Band gap and mean nearest-neighbour distance of crystals of space group Pnma

This table holds calculated values of band gap and mean nearest-neighbour distance for 8 crystals of space group Pnma. The calculations used PBEsol and were run in VASP.

```
crystal  band gap (eV)  mean nearest-neighbour distance (Å)
K2Se3             0.76                                 2.76
GeSe              0.32                                 2.60
HfSn              0.00                                 2.85
ZnAsS             0.00                                 2.33
CoWP              0.00                                 2.24
FeB               0.00                                 1.96
MnPd2             0.00                                 2.65
Ca3Au             0.00                                 2.98
```

Across the table, the mean nearest-neighbour distance and the band gap vary without a clear connection. The mean nearest-neighbour distance spans from 1.96 Å for FeB to 2.98 Å for Ca3Au.